**Table of effective hole mass and minimum direct gap for crystals of space group Fm-3m**

The table below lists the effective hole mass and minimum direct gap of 13 crystals of space group Fm-3m, calculated with mBJ in VASP. All structures were first relaxed with r2SCAN and then used unchanged in the calculations. The mean atomic mass is derived from the formula alone and is included for reference.

| crystal | hole mass (mₑ) | mean atomic mass (u) | minimum direct gap (eV) |
|---|---|---|---|
| Sr6BiSbN2 | 0.303 | 88.45 | 0.8 |
| WPb3O6 | 0.327 | 90.14 | 1.3 |
| Tl2AgBiCl6 | 0.465 | 93.83 | 3.5 |
| Rb2AgBiCl6 | 0.485 | 70.05 | 3.5 |
| Cs2AgBiCl6 | 0.503 | 79.54 | 3.5 |
| ZrTiPb2O6 | 0.565 | 64.95 | 3.2 |
| ZrHfPb2O6 | 0.600 | 78.01 | 3.6 |
| ZrSnPb2O6 | 0.660 | 72.03 | 3.7 |
| Cs3Bi | 0.909 | 151.93 | 1.5 |
| Tl2SnCl6 | 1.293 | 82.24 | 3.6 |
| Ca2TiSnO6 | 1.429 | 34.27 | 4.2 |
| Ca2ZrHfO6 | 1.596 | 44.59 | 4.6 |
| Rb2KInF6 | 3.000 | 43.88 | 8.9 |

Of the crystals listed, Rb2KInF6 has the largest effective hole mass (3.000 mₑ) and Sr6BiSbN2 the smallest (0.303 mₑ). The minimum direct gap and the effective hole mass broadly move together: crystals with a larger minimum direct gap mostly show a larger effective hole mass. For Tl2AgBiCl6 and Cs3Bi the pattern is reversed: Tl2AgBiCl6 has the larger minimum direct gap (3.5 eV vs 1.5 eV) but the smaller effective hole mass (0.465 mₑ vs 0.909 mₑ). Averaged over the 5 crystals that contain bismuth, the effective hole mass is 0.533 mₑ. The remaining crystals average 1.184 mₑ.